This table collects Debye temperature, elastic constant C11 and basal-plane product of resistivity and mean free path for 9 crystals that contain titanium, each calculated with PBEsol in the unnamed plane-wave code.

```
crystal   structure  elastic Debye temperature (K)  C11 (GPa)  basal-plane product of resistivity and mean free path (×10⁻¹⁶ Ω m²)
TiTaCN         P3m1                         606.54        589                                                                 21.9
HfTiN2        P-6m2                         598.33        541                                                                 23.4
TiAlNiRu       P4mm                         509.83        320                                                                 12.1
ZrTiVC2         R3m                         505.83        359                                                                 11.2
TiMoGe2        P4mm                         454.96        260                                                                  9.0
Ti2NbRu3     P4/mmm                         448.63        405                                                                 11.3
Ti3Cu2       I4/mmm                         412.95        186                                                                  7.3
TiGa2Ag      P4/mmm                         355.81        179                                                                 17.3
TiTaIr2      P4/mmm                         342.83        463                                                                  8.6
```

HfTiN2 and Ti3Cu2 mark the two ends of the range in basal-plane product of resistivity and mean free path, with 23.4 ×10⁻¹⁶ Ω m² and 7.3 ×10⁻¹⁶ Ω m². On the whole, basal-plane product of resistivity and mean free path follows Debye temperature: where the Debye temperature is higher, the basal-plane product of resistivity and mean free path tends to be larger. The trend does not hold for ZrTiVC2 and TiGa2Ag. Although the Debye temperature of ZrTiVC2 is higher (505.83 K versus 355.81 K), its basal-plane product of resistivity and mean free path is smaller (11.2 ×10⁻¹⁶ Ω m² versus 17.3 ×10⁻¹⁶ Ω m²).